Crystals that contain phosphorus: minimum direct gaps

We calculate the minimum direct gaps of 18 crystals that contain phosphorus with PBEsol in CP2K and collect the values in the table below. All structures were relaxed with PBE before these calculations. The formula alone fixes the mean atomic mass, so it is not a calculated result.

```
crystal        structure  minimum direct gap (eV)  mean atomic mass (u)
Al2AsP             P2_13                      0.6                 39.96
Na3PSe4          P-42_1c                      1.0                 51.98
Ga3AsP2             Imm2                      0.9                 57.67
Al2AsP                C2                      1.4                 39.96
KSn4P3O12            R3c                      3.7                 39.94
Mg3P2               Ia-3                      1.5                 26.97
InP          zinc blende                      0.3                 72.90
AlGa5P6             C222                      1.6                 46.79
AlGa2InP4             Cm                      1.3                 50.64
AlPO4             P3_121                      5.6                 20.33
Al6GaP7              R3m                      2.0                 32.03
AlGa4P5               Cm                      1.7                 46.07
GaIn2BP4              Pm                      0.2                 54.26
B4SbP3             P-43m                      0.8                 32.24
AlInAsP             Pmm2                      0.8                 61.92
Al3Ga2As3P2         Imm2                      1.3                 50.71
KSn3P3              Pnma                      1.1                 69.74
AlIn4P5              R3m                      0.7                 64.11
```

The minimum direct gap peaks at 5.6 eV for AlPO4 and bottoms out at 0.2 eV for GaIn2BP4. The minimum direct gap and the mean atomic mass largely move in opposite directions. KSn3P3 breaks the pattern relative to Al2AsP (P2_13). Its minimum direct gap is larger (1.1 eV against 0.6 eV), and still its mean atomic mass is higher (69.74 u against 39.96 u).